Results for mean nearest-neighbour distance and minimum direct gap of films with (11-20) faces

The mean nearest-neighbour distance and minimum direct gap of 14 films with (11-20) faces were calculated with PBEsol by means of Quantum ESPRESSO. The values are reported in the table below.

```
crystal           crystal structure    film  mean nearest-neighbour distance (Å)  minimum direct gap (eV)
Hg3Te2Se(11-20)                P3m1   6.8 Å                                 2.70                      0.7
Cd3TeSe2(11-20)                P3m1   8.8 Å                                 2.62                      1.3
In5As4P(11-20)                  R3m   6.4 Å                                 2.60                      0.7
GaIn2P3(11-20)                 P3m1   6.1 Å                                 2.43                      0.8
MgCd2S3(11-20)                 P3m1   4.1 Å                                 2.41                      2.5
CdZnS2(11-20)                   R3m  11.8 Å                                 2.34                      1.8
GaP(11-20)                 wurtzite   9.6 Å                                 2.33                      1.8
SrBi2O6(11-20)                P-31m  11.2 Å                                 2.12                      0.8
MgSnO3(11-20)                   R-3   5.3 Å                                 2.00                      2.1
MgZnO2(11-20)                  R-3m   6.0 Å                                 2.00                      1.1
ZnCdO2(11-20)                  P3m1   6.8 Å                                 1.96                      0.9
AlGaIn2N4(11-20)                R3m   5.0 Å                                 1.94                      0.5
InAlN2(11-20)                   R3m   9.9 Å                                 1.92                      1.0
KCaCO3F(11-20)                P-6m2  10.2 Å                                 1.76                      4.1
```

The mean nearest-neighbour distance and the minimum direct gap do not appear to be related in any clear way for the crystals listed here. The largest mean nearest-neighbour distance in the table is found for Hg3Te2Se(11-20) (2.70 Å), and the smallest mean nearest-neighbour distance for KCaCO3F(11-20) (1.76 Å).